### Table of bulk modulus and elastic constant C11 for crystals of space group R3m

The table covers 15 crystals of space group R3m. Each row gives the bulk modulus and elastic constant C11 as calculated with MACE-MPA-0 in MACE.

| crystal | bulk modulus (GPa) | C11 (GPa) |
|---|---|---|
| CsScPBr | 32 | 52.9 |
| SiGe2Pb | 47 | 71.0 |
| BaHfSe2 | 48 | 49.0 |
| MgGeSeC | 57 | 110.3 |
| Cu4GeP10 | 57 | 94.0 |
| Fe3GeSn | 87 | 172.2 |
| Zr3Sn2Pb5O15 | 112 | 208.7 |
| YNbNi2Sn2 | 117 | 200.0 |
| AlCoCu2 | 132 | 208.7 |
| Al2CO | 150 | 321.5 |
| NbSiC2 | 157 | 252.9 |
| VSi4C5 | 193 | 369.1 |
| HfNbAl4C5 | 207 | 390.9 |
| Ti4VCN4 | 249 | 441.7 |
| TaNi3CuW | 250 | 414.4 |

There is a tendency for the bulk modulus to be higher where the elastic constant C11 is higher. CsScPBr and BaHfSe2 go against this: the elastic constant C11 of CsScPBr is higher (52.9 GPa against 49.0 GPa), yet its bulk modulus is lower (32 GPa against 48 GPa). Split the table into the 4 crystals that contain germanium and the others: the mean bulk modulus is 62 GPa for the first group and 150 GPa for the second.

Whether every one of these crystals can actually be made is not something these calculations tell you. Some are known only on paper.